**Computed mean nearest-neighbour distance and elastic constant C11 across crystals of space group P-3m1**

Calculations with rev-vdW-DF2 in Quantum ESPRESSO provided the mean nearest-neighbour distance and elastic constant C11 of 6 crystals of space group P-3m1, which are summarized in the table below. The mean atomic mass listed in the table is not a calculated result. It follows directly from the chemical formula.

```
crystal  mean atomic mass (u)  mean nearest-neighbour distance (Å)  C11 (GPa)
HC                          7                               1.1192      542.4
MgH2O2                     12                               1.2075      160.1
SiH                        15                               1.5049      113.5
CdH2O2                     29                               1.2562      107.9
Cd3H4O5                    35                               1.4369      106.7
GeH                        37                               1.5493       95.2
```

At the upper end of the elastic constant C11 column stands HC with 542.4 GPa. At the lower end stands GeH with 95.2 GPa. Without exception, the order of the crystals by mean atomic mass runs opposite to their order by elastic constant C11.